## Calculated effective hole mass, band gap and effective electron mass for crystals that contain scandium

This table lists the effective hole mass, band gap and effective electron mass of 12 crystals that contain scandium, calculated with PBEsol in SIESTA. All calculations start from structures previously relaxed with r2SCAN.

| crystal | structure | hole mass (mₑ) | band gap (eV) | electron mass (mₑ) |
|---|---|---|---|---|
| ScGa3C3 | P6_3/mmc | 0.3 | 0.30 | 0.5 |
| YSc2Ga2N5 | R3m | 0.5 | 0.37 | 0.3 |
| ScGaO3 | R3m | 0.6 | 2.01 | 0.3 |
| ScAlGa2O6 | P-6m2 | 0.7 | 2.57 | 0.3 |
| Sc2Al3InN6 | Cm | 0.7 | 1.67 | 0.6 |
| ScAl2Ga3N6 | P-4m2 | 0.8 | 2.38 | 0.3 |
| Lu2YSc3O9 | P3m1 | 0.9 | 3.33 | 1.4 |
| BaSc2ZrO6 | P4/mmm | 0.9 | 1.26 | 0.7 |
| Sr2ScTaO6 | P4/mmm | 1.5 | 1.27 | 0.4 |
| ScNbSi2O8 | I-4m2 | 2.2 | 2.79 | 1.8 |
| LuScTa2O8 | P2 | 2.4 | 4.02 | 1.7 |
| YSc3Al2O9 | P3m1 | 2.4 | 2.82 | 1.2 |

LuScTa2O8 shows the largest band gap in the set, 4.02 eV, while ScGa3C3 shows the smallest, 0.30 eV. As a tendency, the band gap is larger for crystals whose effective hole mass is larger. The tendency does not hold for Sr2ScTaO6 and ScAlGa2O6. Although the effective hole mass of Sr2ScTaO6 is larger (1.5 mₑ compared with 0.7 mₑ), its band gap, 1.27 eV, is smaller than that of ScAlGa2O6, 2.57 eV. For the 8 crystals that contain oxygen, the band gap averages 2.51 eV. The other crystals average 1.18 eV.